## Computed maximum atomic spin moments of selected crystals that contain vanadium

This table holds calculated maximum atomic spin moments for 14 crystals that contain vanadium. The calculations used r2SCAN as implemented in VASP 6.6.1. The structures used here were first relaxed with PBE+U. Unlike the other columns, the mean atomic mass follows directly from the formula.

| crystal | max. spin moment of an atom (μB) | mean atomic mass (u) |
|---|---|---|
| V2HgP2O10 (Fdd2) | 1.1 | 35.0 |
| Na2VCoF7 (C2/m) | 2.8 | 26.3 |
| RbVReO6 (Ima2) | 1.0 | 46.5 |
| NaVO2F2 (P2_1/m) | 0.0 | 24.0 |
| MgVCuF6 (P-31c) | 2.0 | 28.1 |
| Sr3VBO7 (P6_3mc) | 0.0 | 36.4 |
| CaV2GeO6 (Cc) | 2.0 | 31.1 |
| K2VCrF8 (P2/c) | 2.9 | 27.8 |
| VTlGe2O6 (C2/c) | 1.9 | 49.7 |
| RbK3V2F12 (P-4m2) | 1.0 | 29.6 |
| Li3YV4O12 (P1) | 0.9 | 25.3 |
| VMnBiO6 (P4_2nm) | 3.4 | 45.7 |
| YV4Mn3O12 (C2/m) | 4.4 | 32.5 |
| SrVFeF10 (Pc) | 3.5 | 29.6 |

Across these crystals, the maximum atomic spin moment does not follow the mean atomic mass in any clear way. Although RbVReO6 and VMnBiO6 are close in mean atomic mass (46.5 u and 45.7 u), the maximum atomic spin moment of RbVReO6 is 1.0 μB and that of VMnBiO6 is 3.4 μB.